### Point defects in crystals that contain carbon and their density of states near the Fermi level and change in volume per atom

Each row of the table is one of 7 point defects in crystals that contain carbon. The columns give the density of states near the Fermi level and change in volume per atom. These are results of PBEsol calculations in VASP 6.6.1.

```
crystal     crystal structure                                                                defect  DOS within 0.4 eV of the Fermi level (states/eV per atom)  change in volume (%)
Ti5Si3C              P6_3/mcm                                             V-doped, cell of 36 atoms                                                      0.532                  -0.8
Ti4AlSbC2               P-6m2                                            Ge-doped, cell of 32 atoms                                                      0.503                  -0.7
Zr3Ti3C2N4               Pmm2                                                              8.33% Hf                                                      0.326                  -0.2
Ti2Ta2NbC5                R3m                                                               16.7% W                                                      0.313                   0.0
Ta3NbC2                  P2/m                                                               6.25% B                                                      0.379                   0.3
SnGeSiC                   R3m                                            In-doped, cell of 28 atoms                                                      0.126                   1.9
NbW2CN2                 P-6m2  Bi-doped, −2.4% biaxial strain in the (0001) plane, cell of 24 atoms                                                      0.296                   2.2
```

V-doped Ti5Si3C has the highest density of states near the Fermi level, with 0.532 states/eV per atom. In-doped SnGeSiC has the lowest, with 0.126 states/eV per atom. Compare the change in volume per atom with the density of states near the Fermi level. Where the change in volume per atom is larger, the density of states near the Fermi level tends to be lower. Not every pair follows the trend. For Ta3NbC2 with 6.25% B, the change in volume per atom is 0.3 % and the density of states near the Fermi level is 0.379 states/eV per atom. For Zr3Ti3C2N4 with 8.33% Hf, they are -0.2 % and 0.326 states/eV per atom. So Ta3NbC2 with 6.25% B has the larger change in volume per atom but the higher density of states near the Fermi level.